**Crystals that contain germanium: minimum direct gaps**

We calculated the minimum direct gaps of 9 crystals that contain germanium with LDA, using FLEUR MaX-R8.1. The results are collected in the table. All calculations started from structures that had been relaxed with r2SCAN. Unlike the other columns, the mean atomic mass followed directly from the formula.

```
crystal                     minimum direct gap (eV)  mean atomic mass (u)
CaGeO3 (cubic perovskite)                       1.9                    32
Si7Ge (Cm)                                      0.8                    34
Sc2GeTe2Se2 (I-4m2)                             0.4                    82
ZrHfGe2O8 (P2)                                  3.6                    45
CsGeBr3 (cubic perovskite)                      0.5                    89
CsGeI3 (cubic perovskite)                       0.5                   117
MgGeAs2 (I-42d)                                 0.6                    62
ZrGeO4 (R-3m)                                   1.8                    38
Si3Ge (P3m1)                                    0.6                    39
```

ZrHfGe2O8 came out with the largest minimum direct gap, 3.6 eV, while Sc2GeTe2Se2 had the smallest minimum direct gap, 0.4 eV. There was a general trend in the table for the mean atomic mass to be lower when the minimum direct gap was larger. Comparing ZrHfGe2O8 with Si7Ge gave an exception. ZrHfGe2O8 had a larger minimum direct gap, 3.6 eV against 0.8 eV, and still a mean atomic mass that was higher, 45 u against 34 u. Averaged over the 3 crystals that contain oxygen, the minimum direct gap was 2.4 eV. For the remaining crystals the mean was 0.6 eV.